The table lists the mean nearest-neighbour distance and Debye temperature of 13 crystals of space group Pm, all calculated with PET-MAD-S 1.6 in UPET.

\begin{tabular}{lrr}
\hline
crystal & mean nearest-neighbour distance (Å) & elastic Debye temperature (K) \\
\hline
Zr4GeBi7 & 3.023 & 223.33 \\
Bi4SeS3I4 & 2.822 & 111.62 \\
Zr4GeAs7 & 2.729 & 372.29 \\
Ge4Te3Se & 2.715 & 216.05 \\
Hf3Pt4Si & 2.577 & 202.95 \\
ZrTiTa2Si3Ge & 2.568 & 396.56 \\
Si6Ge3Sn7 & 2.532 & 277.69 \\
Zn8Te5Se2S & 2.499 & 244.25 \\
Hf2V2Si3Ge & 2.496 & 435.90 \\
Al6SbAs2P3 & 2.414 & 414.68 \\
YScAlInN4 & 2.234 & 634.78 \\
Si5Ge2SnC4 & 1.971 & 543.72 \\
Hf2SiGe3N8 & 1.835 & 312.89 \\
\hline
\end{tabular}

The Debye temperature is highest for YScAlInN4 at 634.78 K and lowest for Bi4SeS3I4 at 111.62 K. As the mean nearest-neighbour distance grows, the Debye temperature tends to fall, though not in every case. An exception appears between Hf2V2Si3Ge (mean nearest-neighbour distance 2.496 Å, Debye temperature 435.90 K) and Hf2SiGe3N8 (mean nearest-neighbour distance 1.835 Å, Debye temperature 312.89 K). The mean nearest-neighbour distance is larger for Hf2V2Si3Ge, but its Debye temperature is higher.